The table lists the minimum optical phonon frequency and elastic constant C11 of 9 crystals that contain lithium, calculated with PET-OMat-S in UPET.

| crystal | min. optical phonon at Γ (cm⁻¹) | C11 (GPa) |
|---|---|---|
| LiLu4GaS8 (F-43m) | 47.75 | 84.6 |
| LiHf2 (I4/mmm) | 123.01 | 132.9 |
| Li2CuPb (F-43m) | 117.09 | 58.9 |
| LiY3Cd2Pd2 (R-3m) | 48.63 | 65.8 |
| Li2Cu2MoS4 (I-42m) | 76.74 | 76.3 |
| Li3VTe4 (Pm-3m) | −67.26 | 96.1 |
| LiIn2Ru (Heusler) | 134.82 | 112.0 |
| LiAu2 (P6/mmm) | −30.85 | 106.8 |
| LiAlAgAu (F-43m) | 113.69 | 68.4 |

LiIn2Ru has the highest minimum optical phonon frequency in the table (134.82 cm⁻¹) and Li3VTe4 the lowest (−67.26 cm⁻¹). Across this table, the minimum optical phonon frequency gives no clear guide to the elastic constant C11.

In the table of phonon frequencies, a negative entry denotes an imaginary frequency, and this indicates that the structure is not stable in this form.